Below are density and maximum atomic spin moment of 9 crystals of four elements, calculated with PBEsol using VASP. Mean atomic masses are from the formulas, not from the runs.

| crystal | structure | density (g/cm³) | mean atomic mass (u) | max. spin moment of an atom (μB) |
|---|---|---|---|---|
| EuTiSO2 | P4/mmm | 6.0 | 52.8 | 6.49 |
| Ti3VCo8Sn4 | Pm-3m | 8.8 | 71.3 | 1.03 |
| VMnCr4O8 | F-43m | 5.0 | 31.6 | 4.20 |
| TiFeBi2O6 | R-3 | 8.5 | 61.8 | 3.57 |
| Hf2TiNbO8 | Cmm2 | 7.4 | 52.1 | 0.45 |
| Li2Fe2SbP | P4mm | 5.2 | 46.4 | 0.28 |
| HfMnCu2S4 | I-42m | 5.2 | 61.1 | 4.03 |
| Ba2CuB6O12 | R-3 | 4.2 | 28.3 | 0.67 |
| Hf2NbVO8 | C222 | 6.7 | 52.4 | 1.74 |

Crystals with a higher density mostly have a higher mean atomic mass too. Hf2TiNbO8 and HfMnCu2S4 go against this: Hf2TiNbO8 has the higher density (7.4 g/cm³ vs 5.2 g/cm³), yet its mean atomic mass is lower (52.1 u vs 61.1 u). HfMnCu2S4 has heavier atoms than Hf2TiNbO8 but is still less dense. Its atoms take up more room, 19.39 Å³ against 11.72 Å³, and with density being mean atomic mass over volume per atom, that settles it.